All 7 crystals that contain gallium in the table were run through CP2K with rev-vdW-DF2 to obtain their effective hole mass, effective electron mass and band gap. The geometries used here come from an earlier relaxation with PBEsol.

\begin{tabular}{lrrr}
\hline
crystal & hole mass (mₑ) & electron mass (mₑ) & band gap (eV) \\
\hline
AlGaO3 (Cm) & 3.4 & 0.319 & 3.1 \\
GaInO3 (P6\_3/mmc) & 1.6 & 0.187 & 1.5 \\
Al2GaAs3 (Imm2) & 0.2 & 0.086 & 1.4 \\
LuAlGa2S6 (R3) & 0.9 & 0.217 & 1.3 \\
AlGaIn3P5 (Imm2) & 0.2 & 0.099 & 1.1 \\
Al2GaIn3N6 (Cm) & 0.4 & 0.138 & 0.9 \\
AlGa3SbAs2P (Cm) & 0.1 & 0.073 & 0.4 \\
\hline
\end{tabular}

As a rule, though with exceptions, the band gap is larger in crystals whose effective hole mass is larger. An exception is Al2GaIn3N6 against Al2GaAs3. Its effective hole mass is larger (0.4 mₑ against 0.2 mₑ), yet its band gap is smaller (0.9 eV against 1.4 eV). Looking down the band gap column, the values run from 0.4 eV for AlGa3SbAs2P to 3.1 eV for AlGaO3.